Below are the work function and density of states near the Fermi level of 10 sheets that contain selenium. They come from r2SCAN calculations in VASP. Structural relaxation was done separately, with PBE+D3(BJ).

| crystal | form | work function (eV) | DOS within 0.2 eV of the Fermi level (states/eV per atom) |
|---|---|---|---|
| NbWSe4 | 2 layers | 5.56 | 0.49 |
| TaPtSeS3 | 2 layers | 5.01 | 0.59 |
| Hf2TiTe3Se3 | single layer | 4.95 | 0.20 |
| TiSnSe2S2 | single layer | 6.00 | 0.18 |
| TaSe2 | single layer | 4.73 | 0.56 |
| TiSnSe4 | 2 layers | 5.86 | 0.19 |
| ZrSnSe2S2 | single layer | 6.12 | 0.15 |
| ZrTeSe | single layer | 4.93 | 0.19 |
| YNbSe4 | 3 layers | 5.93 | 0.15 |
| TiSn2Se6 | single layer | 5.80 | 0.17 |

The work function ranges from 4.73 eV for TaSe2 to 6.12 eV for ZrSnSe2S2. Work function and density of states near the Fermi level mostly run in opposite directions. A larger work function usually comes with a lower density of states near the Fermi level. An exception is NbWSe4. Its work function of 5.56 eV is larger than the 4.93 eV of ZrTeSe. Its density of states near the Fermi level of 0.49 states/eV per atom is higher than the 0.19 states/eV per atom of ZrTeSe. On average, the work function is 5.95 eV for the 4 crystals that contain tin. For the rest, it is 5.18 eV.